The table lists the lattice parameter a and density of 10 crystals of space group P-43m, calculated with revPBE in GPAW.

| crystal | a (Å) | density (g/cm³) |
|---|---|---|
| Al3GaSb4 | 6.259 | 4.32 |
| Cd4Se3S | 6.177 | 5.06 |
| Cd4SeS3 | 6.040 | 4.71 |
| SiGe7 | 5.764 | 4.65 |
| Si7Sn | 5.642 | 2.92 |
| Si5Ge3 | 5.604 | 3.38 |
| AlGa3P4 | 5.567 | 3.46 |
| Al3GaP4 | 5.548 | 2.67 |
| Si4Ge3C | 5.325 | 3.76 |
| Si7C | 5.223 | 2.43 |

Across the table, the density tends to be higher in crystals whose lattice parameter a is larger. Si7Sn and Si4Ge3C go against this tendency. The lattice parameter a of Si7Sn is larger (5.642 Å against 5.325 Å), yet its density is lower: 2.92 g/cm³ against 3.76 g/cm³.